For 8 crystals of space group R-3m we calculated the longitudinal speed of sound, product of resistivity and mean free path and shear modulus with r2SCAN, using the unnamed plane-wave code, and the results are collected in the table below.

```
crystal  longitudinal speed of sound (km/s)  resistivity × mean free path (×10⁻¹⁶ Ω m²)  shear modulus (GPa)
SrSi2                                 6.166                                      62.278                45.68
ZrMoSi2                               6.106                                      15.715                53.44
Mg2Ni3B                               6.805                                      13.404                82.98
Mg2Ni3N                               6.092                                      11.639                53.45
Ti2AsC                                7.199                                      11.614                87.14
Ta2Mo3                                5.421                                       9.791               103.22
AlAg                                  4.527                                       9.134                28.24
AuPt                                  3.696                                       8.220                47.20
```

As a rule, though not in every case, the crystals with a higher longitudinal speed of sound are also those with a larger product of resistivity and mean free path. Ti2AsC and ZrMoSi2 go against this tendency: with a longitudinal speed of sound of 7.199 km/s, Ti2AsC exceeds ZrMoSi2 (6.106 km/s) in this respect, yet its product of resistivity and mean free path, 11.614 ×10⁻¹⁶ Ω m², is smaller than that of ZrMoSi2, 15.715 ×10⁻¹⁶ Ω m². SrSi2 and Mg2Ni3N differ little in longitudinal speed of sound, at 6.166 km/s and 6.092 km/s, but clearly in product of resistivity and mean free path, at 62.278 ×10⁻¹⁶ Ω m² and 11.639 ×10⁻¹⁶ Ω m². SrSi2 stands out with the largest product of resistivity and mean free path, 62.278 ×10⁻¹⁶ Ω m², whereas the smallest value, 8.220 ×10⁻¹⁶ Ω m², is found for AuPt.